We calculated density, elastic constant C11, mean nearest-neighbour distance and effective electron mass for 13 crystals that contain silver with GFN1-xTB. Tblite was used for all runs. The results are listed below.

| crystal | structure | density (g/cm³) | C11 (GPa) | mean nearest-neighbour distance (Å) | electron mass (mₑ) |
|---|---|---|---|---|---|
| AgBr | rock salt | 6.2 | 85 | 2.9292 | 0.60 |
| CuAg3Br4 | R-3m | 6.2 | 70 | 2.8472 | 0.50 |
| Ag5Br4F | I4/mmm | 5.9 | 67 | 2.6269 | 0.87 |
| CuAg3Br2Cl2 | R-3m | 5.9 | 76 | 2.7607 | 0.55 |
| AgCl | rock salt | 5.5 | 105 | 2.7900 | 0.74 |
| CuAg3Cl4 | R-3m | 5.4 | 79 | 2.7014 | 0.63 |
| ZnAg6Cl8 | Fm-3m | 4.9 | 88 | 2.6179 | 0.72 |
| NaAg3I4 | P-43m | 4.8 | 40 | 2.8728 | 0.27 |
| MgAg6Cl8 | Fm-3m | 4.8 | 92 | 2.6079 | 0.69 |
| Ag5AuCl6 | R3 | 4.7 | 48 | 2.6152 | 0.83 |
| CuAgCl2 | R3m | 4.2 | 57 | 2.4286 | 0.69 |
| LiAg3Cl4 | P-43m | 4.0 | 42 | 2.4045 | 1.06 |
| NaAg3Cl4 | P-43m | 3.8 | 33 | 2.5648 | 1.11 |

Crystals with a larger effective electron mass mostly have a smaller mean nearest-neighbour distance. The tendency does not hold for Ag5Br4F and CuAgCl2. Here Ag5Br4F has the larger effective electron mass, 0.87 mₑ against 0.69 mₑ, but a larger mean nearest-neighbour distance, 2.6269 Å against 2.4286 Å. Averaged over the 9 crystals that contain chlorine, the effective electron mass is 0.78 mₑ. Over the remaining crystals it is 0.56 mₑ. The effective electron mass ranges from 0.27 mₑ for NaAg3I4 to 1.11 mₑ for NaAg3Cl4.